### Crystals of the CsCl type: Fermi velocity and lattice parameter a

The table lists the Fermi velocity and lattice parameter a of 9 crystals of the CsCl type, calculated with revPBE in GPAW 26.7.0. No calculation is involved in the mean atomic mass. It is fixed by the formula.

```
crystal,mean Fermi velocity (×10⁵ m/s),mean atomic mass (u),a (Å)
CoSi,2.6,44,2.8065
GaCo,2.5,64,2.9069
VFe,3.0,53,2.9093
TiCo,3.6,53,3.0058
AlPd,9.8,67,3.0940
TiPd,3.4,77,3.1955
InRh,3.9,109,3.2575
InPd,9.4,111,3.3241
InSb,11.3,118,3.8203
```

Of all entries, the Fermi velocity is highest for InSb, at 11.3 ×10⁵ m/s, and lowest for GaCo, at 2.5 ×10⁵ m/s. Where the Fermi velocity is higher, the lattice parameter a is usually larger too. AlPd has a higher Fermi velocity than InRh, 9.8 ×10⁵ m/s against 3.9 ×10⁵ m/s, but a smaller lattice parameter a, 3.0940 Å against 3.2575 Å. This runs against the trend. Averaged over the 3 crystals that contain indium, the Fermi velocity is 8.2 ×10⁵ m/s, against 4.2 ×10⁵ m/s for the rest.